# Point defects in crystals that contain sulfur, with calculated change in volume per atom, distance to the site's neighbours and density of states near the Fermi level

This entry recorded the change in volume per atom, distance to the site's neighbours and density of states near the Fermi level of 9 point defects in crystals that contain sulfur. All values were calculated at the r2SCAN+D3(BJ) level with VASP.

\begin{tabular}{lrrrrr}
\hline
crystal & crystal structure & defect & change in volume (\%) & mean distance to neighbours (Å) & DOS within 0.4 eV of the Fermi level (states/eV per atom) \\
\hline
ReWMo2S8 & Pmm2 & 12.5\% P & -2.97 & 2.41 & 0.4 \\
HfTi4Se7S3 & P3m1 & 11.1\% P & -1.00 & 2.42 & 0.2 \\
TaMoTeS3 & P3m1 & P-doped, cell of 24 atoms & -0.09 & 2.46 & 0.4 \\
TaWSe2S2 & P3m1 & Cl-doped, cell of 24 atoms & -1.27 & 2.51 & 0.4 \\
TaW3S8 & Pmm2 & In-doped, cell of 24 atoms & 4.04 & 2.56 & 0.4 \\
ZrHfTe2S2 & Pm & 25\% As & -0.74 & 2.62 & 0.3 \\
Hf2TaSnS8 & P3m1 & La-doped, cell of 48 atoms & 1.63 & 2.74 & 0.3 \\
TaWS4 & P-6m2 & 6.25\% Sb & 2.22 & 2.77 & 0.5 \\
NbSeS & Pm & 25\% Bi & 8.51 & 2.80 & 0.4 \\
\hline
\end{tabular}

Of the crystals listed, NbSeS with 25% Bi had the largest change in volume per atom, 8.51 %, and ReWMo2S8 with 12.5% P had the smallest change in volume per atom, -2.97 %. A larger distance to the site's neighbours mostly went together with a larger change in volume per atom. Not every crystal followed this tendency. La-doped Hf2TaSnS8, with a distance to the site's neighbours of 2.74 Å, had a larger distance to the site's neighbours than In-doped TaW3S8 (2.56 Å), yet its change in volume per atom of 1.63 % was smaller than the 4.04 % of In-doped TaW3S8.